This table holds calculated values of the elastic constant C44 and effective electron mass for 15 crystals of space group R3m. All calculations used LDA and were run in SIESTA.

| crystal | C44 (GPa) | electron mass (mₑ) |
|---|---|---|
| KNbO3 | 54.4 | 0.46 |
| MgPbSeS | 46.9 | 0.27 |
| Al2AsP | 38.5 | 0.31 |
| MgPbTeSe | 38.5 | 0.21 |
| Al2SbAs | 30.9 | 0.11 |
| Zn2HgS3 | 20.5 | 0.11 |
| Na2Li2SeS | 19.4 | 0.30 |
| Sc2Te2Se | 16.1 | 0.45 |
| Na2Li2TeSe | 15.1 | 0.26 |
| Cd5Se4S | 13.5 | 0.06 |
| MgHgS2 | 13.2 | 0.10 |
| Ga4TeSe2S | 11.1 | 0.09 |
| Zr2BrN2Cl | 10.9 | 0.87 |
| Zn2AsI | 9.0 | 0.07 |
| BN | 8.1 | 0.48 |

The elastic constant C44 does not follow the effective electron mass in any clear way in this set. The highest elastic constant C44 belongs to KNbO3, at 54.4 GPa. The lowest belongs to BN, at 8.1 GPa.